# Computed Poisson's ratio and volume per atom for crystals of space group Pmmm that contain platinum

These are calculated values, not measured ones: Poisson's ratio and volume per atom for 10 crystals of space group Pmmm that contain platinum, computed with SevenNet-0 using SevenNet.

```
crystal     Poisson's ratio  volume per atom (Å³)
AlGaPt10P2            0.431                 15.41
Ni2PdPt               0.367                 13.34
NiPt3S4               0.414                 18.38
Co2NiPt               0.357                 12.14
MnNi5PdPt             0.348                 12.32
Mn2PdPt               0.394                 15.23
MnNiPtRu              0.353                 13.19
NiPtRhRu              0.366                 13.68
Fe2Ni5Pt              0.365                 11.63
Fe2NiPt               0.297                 12.28
```

The volume per atom ranges from 11.63 Å³ for Fe2Ni5Pt up to 18.38 Å³ for NiPt3S4. There is a tendency for the Poisson's ratio to be higher where the volume per atom is larger. An exception to this is MnNi5PdPt compared with Fe2Ni5Pt. Its volume per atom is larger (12.32 Å³ against 11.63 Å³), and still its Poisson's ratio (0.348) is lower than that of Fe2Ni5Pt (0.365).